# Calculated densities of states near the Fermi level of crystals of space group P3m1

Here we consider 8 crystals of space group P3m1 and report their densities of states near the Fermi level, which were calculated at the PBE level with Elk 10.4.9. The crystal structures entering these calculations had been relaxed with PBEsol in a prior step. Unlike the other columns, the mean atomic mass is fixed by the formula and needs no calculation.

```json
[
  {"crystal": "SnGeSiC", "DOS within 0.2 eV of the Fermi level (states/eV per atom)": 0.06, "mean atomic mass (u)": 58},
  {"crystal": "ZrHfCN", "DOS within 0.2 eV of the Fermi level (states/eV per atom)": 0.31, "mean atomic mass (u)": 74},
  {"crystal": "VMoC", "DOS within 0.2 eV of the Fermi level (states/eV per atom)": 0.48, "mean atomic mass (u)": 53},
  {"crystal": "TiMoC", "DOS within 0.2 eV of the Fermi level (states/eV per atom)": 0.62, "mean atomic mass (u)": 52},
  {"crystal": "InAu", "DOS within 0.2 eV of the Fermi level (states/eV per atom)": 0.38, "mean atomic mass (u)": 156},
  {"crystal": "NbMoCN", "DOS within 0.2 eV of the Fermi level (states/eV per atom)": 0.30, "mean atomic mass (u)": 54},
  {"crystal": "InBAsP", "DOS within 0.2 eV of the Fermi level (states/eV per atom)": 0.07, "mean atomic mass (u)": 58},
  {"crystal": "WMoC", "DOS within 0.2 eV of the Fermi level (states/eV per atom)": 0.48, "mean atomic mass (u)": 97}
]
```

For these crystals, the density of states near the Fermi level and the mean atomic mass appear to vary independently of one another. Averaged over the 4 crystals that contain molybdenum, the density of states near the Fermi level is 0.47 states/eV per atom, while the remaining crystals average 0.21 states/eV per atom. The density of states near the Fermi level ranges from 0.06 states/eV per atom for SnGeSiC to 0.62 states/eV per atom for TiMoC.